Using the unnamed code with rVV10, the layer spacing, band gap and mean nearest-neighbour distance were calculated for 17 sheets that contain tungsten, and the table below presents them side by side.

| crystal | form | layer spacing (Å) | band gap (eV) | mean nearest-neighbour distance (Å) |
|---|---|---|---|---|
| Ag2WSe4 | 2 layers | 5.230 | 1.0 | 2.480 |
| HfW2O8 | 3 layers | 5.870 | 3.7 | 1.813 |
| Nb2W2MoS10 | 2 layers | 6.092 | 0.0 | 2.445 |
| TaWMoS6 | 2 layers | 6.104 | 0.0 | 2.443 |
| NbW2S6 | 2 layers | 6.106 | 0.0 | 2.444 |
| W2MoS6 | 3 layers | 6.228 | 1.1 | 2.436 |
| ZnWO4 | 2 layers | 6.368 | 3.2 | 1.868 |
| W2Mo3Se7S3 | 2 layers | 6.497 | 1.1 | 2.504 |
| WMoSe4 | 2 layers | 6.589 | 1.1 | 2.569 |
| WSe2 | 2 layers | 6.607 | 1.3 | 2.573 |
| ReWTeS3 | 3 layers | 6.614 | 0.0 | 2.474 |
| Zr2TiWTe8 | 2 layers | 6.781 | 0.0 | 2.824 |
| WMoTe2S2 | 2 layers | 6.931 | 0.8 | 2.544 |
| WTeSe | turned 180°, Se over a hollow | 6.963 | 0.8 | 2.646 |
| NbWTe4 | 3 layers | 7.006 | 0.0 | 2.778 |
| WTe2 | 2 layers | 7.136 | 1.0 | 2.767 |
| WMoTe3S | 2 layers | 7.156 | 1.0 | 2.598 |

The table suggests that the mean nearest-neighbour distance follows the layer spacing in the same direction, so that a larger layer spacing generally goes along with a larger mean nearest-neighbour distance. ZnWO4 and Ag2WSe4 run against this tendency. ZnWO4 has the larger layer spacing (6.368 Å against 5.230 Å), while its mean nearest-neighbour distance of 1.868 Å is smaller than the 2.480 Å of Ag2WSe4. The layer spacing ranges from 5.230 Å for Ag2WSe4 up to 7.156 Å for WMoTe3S, so these two crystals mark the smallest and the largest layer spacing in the table.